### Computed formation energy and mean nearest-neighbour distance for crystals of space group P-3m1

This table lists 12 crystals of space group P-3m1 with their formation energy and mean nearest-neighbour distance. All values were calculated with rev-vdW-DF2 in VASP.

| crystal | formation energy (eV/atom) | mean nearest-neighbour distance (Å) |
|---|---|---|
| Cd2Sb2O5 | −1.0837 | 2.3062 |
| ScInGe2Te5 | −0.4359 | 2.8750 |
| NbSnS4 | −0.7998 | 2.5372 |
| TiMoSe4 | −0.7874 | 2.5524 |
| TaMoTe4 | −0.2739 | 2.7680 |
| CdGe2Cl6 | −1.0204 | 2.6804 |
| In2GeBi2Se7 | −0.3988 | 2.8135 |
| GeSb4Te4 | −0.0886 | 3.0013 |
| AlSb2PTe5 | −0.0398 | 2.9475 |
| Sc2GeSb2Te7 | −0.5619 | 2.9485 |
| Ga2GeSb2Te7 | −0.1361 | 2.9255 |
| HfTi3Se8 | −1.1912 | 2.5741 |

- Across the table, a higher formation energy is mostly found in crystals whose mean nearest-neighbour distance is larger.
- Not every pair follows this. Sc2GeSb2Te7 has a larger mean nearest-neighbour distance than TaMoTe4, 2.9485 Å against 2.7680 Å, yet its formation energy is lower: −0.5619 eV/atom against −0.2739 eV/atom.
- CdGe2Cl6 and TiMoSe4 form a further exception. The mean nearest-neighbour distance of CdGe2Cl6, 2.6804 Å, is larger than the 2.5524 Å of TiMoSe4, whereas the formation energy of CdGe2Cl6, −1.0204 eV/atom, is lower than the −0.7874 eV/atom of TiMoSe4.
- The largest mean nearest-neighbour distance in the table belongs to GeSb4Te4, at 3.0013 Å, and the smallest to Cd2Sb2O5, at 2.3062 Å.
- AlSb2PTe5 and Sc2GeSb2Te7 have nearly the same mean nearest-neighbour distance (2.9475 Å and 2.9485 Å) but clearly different formation energy: −0.0398 eV/atom against −0.5619 eV/atom.